Here we look at 11 crystals of space group C222. Their density of states near the Fermi level and formation energy were calculated with PBEsol in GPAW 26.7.0 and are given in the table. The column with the mean atomic mass needs no calculation, since the formula fixes it.

```
crystal      mean atomic mass (u)  DOS within 0.2 eV of the Fermi level (states/eV per atom)  formation energy (eV/atom)
AuPdBi8                       198                                                       0.58                      −0.055
CdNiBi8                       184                                                       0.55                       0.052
In8AuPd                       122                                                       0.44                      −0.174
NiCu2Ir2Ru3                   109                                                       1.20                       0.172
In8CdNi                       109                                                       0.43                      −0.007
NbW2Ge6                       100                                                       0.34                      −0.136
NiCu2Ru3Mo2                    85                                                       0.99                       0.143
NbAl6W2                        69                                                       0.77                      −0.044
Mg3Cu5                         49                                                       0.31                      −0.020
V3Si4As2                       46                                                       0.40                      −0.418
Ti2MoSi6                       40                                                       0.29                      −0.647
```

- NiCu2Ir2Ru3 has the highest density of states near the Fermi level here, 1.20 states/eV per atom, while Ti2MoSi6 has the lowest density of states near the Fermi level, 0.29 states/eV per atom.
- As a rule of thumb for this table, the density of states near the Fermi level is higher in crystals whose formation energy is higher.
- Mg3Cu5 and In8AuPd go against this. Although Mg3Cu5 has the higher formation energy of the two, −0.020 eV/atom against −0.174 eV/atom, its density of states near the Fermi level is lower, 0.31 states/eV per atom against 0.44 states/eV per atom.
- A similar exception appears for In8CdNi and AuPdBi8. Here the formation energy of In8CdNi is higher, −0.007 eV/atom against −0.055 eV/atom for AuPdBi8, but the density of states near the Fermi level of In8CdNi is lower: 0.43 states/eV per atom compared with 0.58 states/eV per atom.
- Averaged over the 3 crystals that contain copper, the density of states near the Fermi level is 0.83 states/eV per atom. For the rest it is 0.47 states/eV per atom.